This table gives surface energy and mean nearest-neighbour distance for 9 films that contain silicon. Calculations done in UPET 0.3.1 at the PET-OMAD-S level.

```
crystal           crystal structure   film  surface energy (J/m²)  mean nearest-neighbour distance (Å)
WMoSi4(010)                    Cmmm  3.9 Å                  2.447                               2.5457
TaReSi4(100)                   C2/m  7.9 Å                  1.858                               2.5385
ZrSiS(100)                   P4/nmm  5.3 Å                  1.869                               2.5285
VSi2(001)                      Fddd  6.2 Å                  2.222                               2.4610
TiIrSi2(010)                 P2_1/m  8.0 Å                  1.580                               2.4045
NiSi(001)                      Pnma  8.3 Å                  1.979                               2.2540
SnGeSiC(11-20)                  R3m  7.4 Å                  1.188                               2.0500
HfSiC2(11-20)                  P3m1  8.4 Å                  1.430                               1.9147
Ga2CuSiN4(11-20)              P-6m2  8.0 Å                  1.756                               1.8283
```

Most crystals here follow one pattern. The higher the surface energy, the larger the mean nearest-neighbour distance. A few break it. VSi2(001) and TaReSi4(100) go against this. Surface energy: 2.222 J/m² for VSi2(001), 1.858 J/m² for TaReSi4(100). Mean nearest-neighbour distance: 2.4610 Å for VSi2(001), 2.5385 Å for TaReSi4(100). So VSi2(001) has the higher surface energy but the smaller mean nearest-neighbour distance.